The following values of the formation energy and mean nearest-neighbour distance refer to 17 crystals of space group P2_1 and were obtained from SevenNet-l3i5 calculations performed with SevenNet 0.13.0. While the other quantities are calculated, the mean atomic mass is fixed by the chemical formula.

```
crystal    formation energy (eV/atom)  mean nearest-neighbour distance (Å)  mean atomic mass (u)
YScAlN3                        -1.549                                 2.00                  33.8
ZrTiO4                         -3.141                                 2.00                  33.8
SiGeP2O                        -0.589                                 1.93                  35.7
FeCoSi2                        -0.593                                 2.30                  42.7
YAlInN3                        -0.947                                 2.02                  45.5
Co4Si3Ge                       -0.525                                 2.33                  49.1
Al2NiRu                        -0.633                                 2.48                  53.4
CoRuSi2                        -0.587                                 2.35                  54.0
Co2SiGe                        -0.424                                 2.34                  54.6
ZrHfO4                         -3.450                                 2.10                  55.6
FeCoGe2                        -0.184                                 2.35                  65.0
GaCo2As                        -0.256                                 2.35                  65.6
Si3Ge3Sn2                       0.074                                 2.47                  67.4
Ru4Si3Ge                       -0.552                                 2.40                  70.1
CoIrSi2                        -0.583                                 2.41                  76.8
CoPdGe2                        -0.263                                 2.40                  77.7
FeCoSn2                         0.111                                 2.64                  88.0
```

For most pairs of crystals in the table, the one with the larger mean nearest-neighbour distance also has the higher mean atomic mass. One departure from this pattern concerns Al2NiRu and GaCo2As. The mean nearest-neighbour distance of Al2NiRu is larger (2.48 Å against 2.35 Å), while its mean atomic mass is lower (53.4 u against 65.6 u). With 2.64 Å, FeCoSn2 shows the largest mean nearest-neighbour distance of the set, while SiGeP2O, with 1.93 Å, shows the smallest. For FeCoSi2 2.30 Å, FeCoGe2 2.35 Å, FeCoSn2 2.64 Å, which differ only by one element moving down a group of the periodic table, the mean nearest-neighbour distance is larger at each successive step.